For 7 films with (001) faces I calculated the density of states near the Fermi level and work function with LDA, using GPAW 26.7.0. The results are in the table. The geometries came from an earlier relaxation with PBE.

\begin{tabular}{lrrrr}
\hline
crystal & crystal structure & film & DOS within 0.2 eV of the Fermi level (states/eV per atom) & work function (eV) \\
\hline
Al2Ga(001) & – & 9 Å, Al at the surface & 0.43 & 4.13 \\
TiVSi4(001) & P2/c & 8.1 Å & 0.65 & 4.38 \\
ScP(001) & rock salt & 10.6 Å & 0.14 & 4.65 \\
Ag(001) & fcc & 10.4 Å & 0.26 & 4.70 \\
InP(001) & rock salt & 5.5 Å & 0.68 & 5.28 \\
VPt2(001) & Immm & 16.9 Å & 1.06 & 5.58 \\
Pt(001) & fcc & 6.0 Å & 1.97 & 6.08 \\
\hline
\end{tabular}

Crystals with a higher density of states near the Fermi level mostly had a larger work function as well. This did not hold for Al2Ga(001) compared with ScP(001). With a higher density of states near the Fermi level of 0.43 states/eV per atom against 0.14 states/eV per atom, Al2Ga(001) still had a smaller work function, 4.13 eV against 4.65 eV. I found a further exception in TiVSi4(001) compared with Ag(001). The density of states near the Fermi level of TiVSi4(001) was higher (0.65 states/eV per atom vs. 0.26 states/eV per atom), but the work function of TiVSi4(001) was smaller (4.38 eV vs. 4.70 eV).